### Change in volume per atom and distance to the site's neighbours of point defects in crystals that contain molybdenum

We ran SevenNet-l3i5+D3(BJ) calculations in SevenNet for 13 point defects in crystals that contain molybdenum. The table shows the resulting change in volume per atom and distance to the site's neighbours.

\begin{tabular}{lrrrr}
\hline
crystal & crystal structure & defect & change in volume (\%) & mean distance to neighbours (Å) \\
\hline
Mo2TeS3 & P3m1 & Bi-doped, cell of 24 atoms & 0.6 & 3.10 \\
Mo4Te4Se3S & P3m1 & Bi-doped, cell of 36 atoms & 0.7 & 2.89 \\
Mo4Te3Se5 & P3m1 & Sb-doped, cell of 36 atoms & -0.1 & 2.72 \\
W3MoTe2Se6 & Pmm2 & I-doped, cell of 24 atoms & 0.7 & 2.71 \\
Mo2TeSe3 & Pmm2 & 8.33\% As & -0.6 & 2.55 \\
WMo3Se5S3 & P3m1 & 6.67\% As & -0.2 & 2.54 \\
MoSeS & P3m1 & 8.33\% As & 0.1 & 2.54 \\
MoS2 & R3m & Ta-doped, cell of 36 atoms & 0.4 & 2.44 \\
Mo2Se3S & P-6m2 & P-doped, cell of 36 atoms & 0.2 & 2.43 \\
MoSe2 & P6\_3/mmc & S-doped, cell of 24 atoms & -0.9 & 2.43 \\
WMoTe2S2 & P3m1 & P-doped, cell of 24 atoms & -2.1 & 2.42 \\
W3MoS8 & P-6m2 & V-doped, cell of 48 atoms & -0.2 & 2.35 \\
WMoSe2S2 & Pm & 25\% N & -1.8 & 2.05 \\
\hline
\end{tabular}

The change in volume per atom and the distance to the site's neighbours mostly go together: a larger change in volume per atom usually means a larger distance to the site's neighbours. P-doped Mo2Se3S is an exception. Its change in volume per atom is larger than that of Mo2TeSe3 with 8.33% As (0.2 % against -0.6 %), but its distance to the site's neighbours is smaller (2.43 Å against 2.55 Å).